### Computed electron affinity, ionisation energy and band gap across films that contain gallium

Calculated with PBEsol+D3(BJ) in GPAW 26.7.0, the electron affinity, ionisation energy and band gap of 14 films that contain gallium are collected in the table below. Before these calculations, all structures were relaxed using PBE.

```
crystal	crystal structure	film	electron affinity (eV)	ionisation energy (eV)	band gap (eV)
Ga2O3(0001)	R-3c	9.1 Å	4.487	7.02	2.536
GaInSbAs(11-20)	R3m	8.8 Å	4.035	4.80	0.763
Al2Ga3As3P2(100)	Imm2	4.0 Å	3.726	5.59	1.861
GaAlN2(11-20)	P3m1	7.9 Å	3.693	5.76	2.066
GaInP2(100)	Pmn2_1	8.1 Å	3.804	5.49	1.686
Ga3As2N(100)	Imm2	7.6 Å	4.082	5.25	1.170
GaP(110)	zinc blende	9.7 Å	4.319	5.33	1.012
GaInSb2(11-20)	P3m1	9.1 Å	3.896	4.82	0.926
GaAgSe2(110)	I-42d	6.4 Å	4.205	5.77	1.569
GaN(110)	zinc blende	11.3 Å	4.405	5.85	1.443
GaInN2(010)	Pmc2_1	17.7 Å	4.791	5.21	0.418
Ga2InSb2As(11-20)	P3m1	8.8 Å	4.016	4.76	0.740
Ga3BiAs2(100)	I-4m2	4.2 Å	3.711	4.33	0.622
AlGa2As3(100)	Imm2	4.1 Å	3.556	5.31	1.751
```

- Where band gap is larger, ionisation energy is usually higher too.
- Against the tendency, Al2Ga3As3P2(100) shows a larger band gap than GaN(110) (1.861 eV vs. 1.443 eV), while its ionisation energy is lower (5.59 eV vs. 5.85 eV).
- The same break in the pattern appears for GaInSbAs(11-20) and GaInN2(010). GaInSbAs(11-20)'s band gap is larger, at 0.763 eV against 0.418 eV, whereas GaInSbAs(11-20)'s ionisation energy is lower, at 4.80 eV against 5.21 eV.
- Band gap ranges from 0.418 eV for GaInN2(010) up to 2.536 eV for Ga2O3(0001).
- Mean band gap: 1.893 eV for the 3 crystals that contain aluminium, 1.171 eV for all others.